Comparing lattice parameter a and density of states near the Fermi level across crystals with the fluorite structure

For 12 crystals with the fluorite structure, we compute the lattice parameter a and density of states near the Fermi level with WC, using Quantum ESPRESSO 7.5, and collect the results in the table below.

| crystal | a (Å) | DOS within 0.2 eV of the Fermi level (states/eV per atom) |
|---|---|---|
| CoMo2 | 5.68 | 1.30 |
| AlMo2 | 5.91 | 1.23 |
| WSi2 | 5.85 | 0.77 |
| RuSi2 | 5.64 | 0.75 |
| AuSn2 | 6.70 | 0.54 |
| GaIn2 | 6.71 | 0.52 |
| ZnIn2 | 6.51 | 0.36 |
| PtSn2 | 6.48 | 0.36 |
| CoSi2 | 5.32 | 0.34 |
| ZnGa2 | 5.98 | 0.33 |
| IrSi2 | 5.69 | 0.33 |
| NiSi2 | 5.40 | 0.30 |

For this set of crystals, knowing the lattice parameter a tells us little about the density of states near the Fermi level. CoMo2 and RuSi2 have nearly the same lattice parameter a (5.68 Å and 5.64 Å), but their densities of states near the Fermi level differ clearly (1.30 states/eV per atom and 0.75 states/eV per atom). The 5 crystals that contain silicon have a mean lattice parameter a of 5.58 Å, while the others average 6.28 Å. At 6.71 Å, the lattice parameter a of GaIn2 is the largest lattice parameter a in the table. The smallest lattice parameter a belongs to CoSi2, with 5.32 Å.